Calculations with r2SCAN in the unnamed plane-wave code gave the outward shift of the neighbours and density of states near the Fermi level shown below for 11 silicon vacancies in crystals that contain silicon.

| crystal | crystal structure | defect | mean outward shift of neighbours (Å) | DOS within 0.4 eV of the Fermi level (states/eV per atom) |
|---|---|---|---|---|
| Ti8Si7Ge | Pmmm | Si vacancy (site 2 of 5), cell of 31 atoms | −0.03 | 0.614 |
| HfTiIr2Si4 | Pm | Si vacancy (site 3 of 4), cell of 31 atoms | −0.11 | 0.476 |
| CoSi2 | fluorite | Si vacancy, cell of 47 atoms | −0.13 | 0.397 |
| HfTiSi4 | F222 | Si vacancy (10-fold site), cell of 35 atoms | −0.01 | 0.383 |
| TiNbSi4 | F222 | Si vacancy (10-fold site), cell of 35 atoms | −0.02 | 0.331 |
| TaWSi4 | C2/m | Si vacancy (next to 5 Si, 3 Ta and 2 W), cell of 35 atoms | 0.02 | 0.297 |
| ZrTi3Si8 | Amm2 | Si vacancy (next to 4 Si, 3 Ti and 1 Zr), cell of 35 atoms | 0.00 | 0.281 |
| Ni2Pd2Si3Ge | Pm | Si vacancy (site 3 of 3), cell of 31 atoms | 0.02 | 0.258 |
| Ta2W3Si5Ge5 | Cm | Si vacancy (next to 3 Ge, 2 Si, 1 Ta and 4 W), cell of 44 atoms | −0.01 | 0.250 |
| Si4GeC2 | R3m | Si vacancy (site 4 of 8), cell of 41 atoms | 0.01 | 0.154 |
| Si3C | Imm2 | Si vacancy (site 2 of 3), cell of 39 atoms | 0.29 | 0.127 |

The Si vacancy in Si3C has the largest outward shift of the neighbours in the table, 0.29 Å, and the Si vacancy in CoSi2 the smallest, −0.13 Å. Crystals with a higher density of states near the Fermi level mostly have a smaller outward shift of the neighbours. Compare the Si vacancy in TaWSi4 and the Si vacancy in Ta2W3Si5Ge5. The density of states near the Fermi level is 0.297 states/eV per atom for the Si vacancy in TaWSi4 and 0.250 states/eV per atom for the Si vacancy in Ta2W3Si5Ge5, and the outward shift of the neighbours is 0.02 Å for the Si vacancy in TaWSi4 and −0.01 Å for the Si vacancy in Ta2W3Si5Ge5. The crystal with the higher density of states near the Fermi level thus has the larger outward shift of the neighbours, against the tendency.